The table gives calculated values of the degree of spin polarisation near the Fermi level, Fermi velocity and net spin moment per atom for 7 crystals of space group P4/mmm. The calculations were done in SIESTA with vdW-DF-C09.

```
crystal  degree of spin polarisation (%)  mean Fermi velocity (×10⁵ m/s)  net moment per atom (μB)
Fe2CoRh                               66                            2.87                      2.13
Fe3Co                                  7                            3.51                      2.25
ZnNiPt2                                1                            3.32                      0.10
CoMo3                                 17                            3.37                      0.39
CoPt                                  62                            3.89                      1.09
CoCu3                                 63                            2.96                      0.33
CrCdO2                                78                            2.47                      0.80
```

In most cases, a crystal with a higher Fermi velocity has a lower degree of spin polarisation near the Fermi level. CoPt and ZnNiPt2 go against this tendency. CoPt has the higher Fermi velocity of the two (3.89 ×10⁵ m/s against 3.32 ×10⁵ m/s), but its degree of spin polarisation near the Fermi level (62 %) is higher than that of ZnNiPt2 (1 %). Looking at the Fermi velocity, the two ends of the range are CoPt with 3.89 ×10⁵ m/s and CrCdO2 with 2.47 ×10⁵ m/s.